Results for crystals of three elements: minimum optical phonon frequency, formation energy, Poisson's ratio and density of states near the Fermi level

Below are the calculated minimum optical phonon frequency, formation energy, Poisson's ratio and density of states near the Fermi level of 16 crystals of three elements. The calculations used LDA as implemented in GPAW.

| crystal | min. optical phonon at Γ (cm⁻¹) | formation energy (eV/atom) | Poisson's ratio | DOS within 0.2 eV of the Fermi level (states/eV per atom) |
|---|---|---|---|---|
| YCdPb (half-Heusler) | 105 | -0.241 | 0.43 | 0.631 |
| YAg2Sn (Heusler) | 97 | -0.442 | 0.40 | 0.322 |
| HfInAg2 (Heusler) | 115 | -0.132 | 0.40 | 0.341 |
| Cu3AsSe4 (P-43m) | 59 | -0.122 | 0.38 | 0.375 |
| YAlRh3 (cubic perovskite) | -111 | -0.260 | 0.37 | 0.889 |
| YZnPb (half-Heusler) | 123 | -0.338 | 0.36 | 0.587 |
| MgZnCu2 (Heusler) | 130 | -0.108 | 0.34 | 0.255 |
| MgNiP (half-Heusler) | 228 | -0.521 | 0.34 | 0.497 |
| MgNiAs (half-Heusler) | 183 | -0.465 | 0.32 | 0.503 |
| Al2NiCu (Heusler) | 145 | -0.475 | 0.32 | 0.219 |
| TaW2Mo (F-43m) | 174 | -0.117 | 0.31 | 0.415 |
| MgZnSn (half-Heusler) | 162 | -0.141 | 0.30 | 0.225 |
| Al2CoCu (P4/mmm) | 160 | -0.461 | 0.29 | 0.463 |
| TiAlCu (I4mm) | 191 | -0.312 | 0.29 | 0.744 |
| VSiGe (I4mm) | 222 | -0.331 | 0.20 | 0.411 |
| MoSiGe (I4mm) | 202 | -0.391 | 0.18 | 0.126 |

There is a general tendency for a higher Poisson's ratio to go with a lower minimum optical phonon frequency. A departure from this pattern is seen for MgNiP and Al2CoCu. Their Poisson's ratios are 0.34 and 0.29, so MgNiP has the higher Poisson's ratio, but the minimum optical phonon frequencies are 228 cm⁻¹ and 160 cm⁻¹, so the minimum optical phonon frequency of MgNiP is higher.

Of all the entries, YCdPb reaches the highest Poisson's ratio and MoSiGe the lowest, with 0.43 and 0.18 respectively. Among the 4 crystals that contain yttrium, the Poisson's ratio averages 0.39. For the remaining crystals, the average is 0.31. The phonon frequencies are tabulated below. Negative values in the table represent imaginary frequencies, so a structure that shows them is not stable as given.